For 8 crystals that contain vanadium, we calculated the formation energy, density and volume per atom. The calculations used TPSS and were carried out in VASP 6.6.1. The mean atomic mass comes from the formula alone, not from the calculations.

| crystal | structure | formation energy (eV/atom) | density (g/cm³) | mean atomic mass (u) | volume per atom (Å³) |
|---|---|---|---|---|---|
| VFeSb | half-Heusler | -0.1791 | 8.004 | 76.2 | 15.8 |
| VO2 | P4_2/mnm | -2.3213 | 4.668 | 27.6 | 9.8 |
| Nb2V3WC3 | R3 | -0.4361 | 8.431 | 62.1 | 12.2 |
| VN | zinc blende | -0.8053 | 4.890 | 32.5 | 11.0 |
| V2Al | I4/mmm | -0.1860 | 5.108 | 43.0 | 14.0 |
| NbV3W2C3 | R3 | -0.3944 | 10.068 | 72.2 | 11.9 |
| HfVFe2 | Heusler | -0.1549 | 10.584 | 85.3 | 13.4 |
| VN | WC type | -1.2401 | 6.300 | 32.5 | 8.6 |

In most cases, the crystals with the higher formation energy also show the larger volume per atom. NbV3W2C3 and Nb2V3WC3 go against this tendency. NbV3W2C3 has the higher formation energy, -0.3944 eV/atom against -0.4361 eV/atom. Yet its volume per atom is smaller, 11.9 Å³ against 12.2 Å³.